This table holds calculated values of the minimum direct gaps for 12 crystals that contain antimony. The calculations were done in VASP 6.6.1 at the HSEsol level. Before these calculations, the structures were relaxed with a different method, r2SCAN. The mean atomic mass is simply worked out from the formula, so it is not a result of the calculations.

```
crystal	structure	mean atomic mass (u)	minimum direct gap (eV)
B5SbAs2P2	R3m	38.8	2.5
K2LiSbCl6	Fm-3m	42.0	4.1
K2NaSbCl6	Fm-3m	43.6	4.0
Al5SbAs2P2	R3m	46.8	1.4
B3SbAs2	Imm2	50.7	2.0
Rb2NaSbCl6	Fm-3m	52.8	4.0
Al8SbAs7	Pm	53.9	1.9
RbLi2Sb	Heusler	55.3	2.1
AlGa3SbP3	Pmm2	56.4	1.4
AlGaSbAs	R3m	73.3	1.0
CaZn2Sb2	P-3m1	82.9	0.5
AlGa6InSb8	F-43m	95.9	0.7
```

The largest minimum direct gap in the table belongs to K2LiSbCl6 (4.1 eV). The smallest minimum direct gap belongs to CaZn2Sb2 (0.5 eV). There is a general tendency for the mean atomic mass to be lower in crystals whose minimum direct gap is larger.

Compare RbLi2Sb with Al5SbAs2P2. Although the minimum direct gap of RbLi2Sb (2.1 eV) is larger than that of Al5SbAs2P2 (1.4 eV), the mean atomic mass of RbLi2Sb (55.3 u) is higher than that of Al5SbAs2P2 (46.8 u). If we separate out the 3 crystals that contain chlorine, their minimum direct gap averages 4.0 eV. For the rest, the average is 1.5 eV.